## Table of mean nearest-neighbour distance and density for crystals of space group Amm2

The table below gives the mean nearest-neighbour distance and density of 9 crystals of space group Amm2, as calculated with LDA in SIESTA.

```
crystal	mean nearest-neighbour distance (Å)	density (g/cm³)
Si7Sn	2.3752	3.04
Na3TaNb2O9	2.0337	5.32
SrScSi2Sn2	2.8588	5.29
Ni2Pd3PtSi3	2.3413	10.40
Ba2TiSnO6	2.1129	6.75
In5Ag3Sn3Sb	2.8356	7.59
In5Cu3Sn3Sb	2.7070	7.57
V3CN2	1.9181	5.86
In5Au3Sn3Sb	2.8341	9.08
```

Of all crystals listed, SrScSi2Sn2 has the largest mean nearest-neighbour distance, at 2.8588 Å, and V3CN2 the smallest, at 1.9181 Å. In this table, the mean nearest-neighbour distance does not follow the density in any clear way. When one element is exchanged for heavier members of the same group, as in In5Cu3Sn3Sb 2.7070 Å, In5Ag3Sn3Sb 2.8356 Å, In5Au3Sn3Sb 2.8341 Å, the mean nearest-neighbour distance does not rise or fall throughout. Similar values of density, 5.32 g/cm³ for Na3TaNb2O9 and 5.29 g/cm³ for SrScSi2Sn2, go here with clearly different mean nearest-neighbour distances: 2.0337 Å and 2.8588 Å.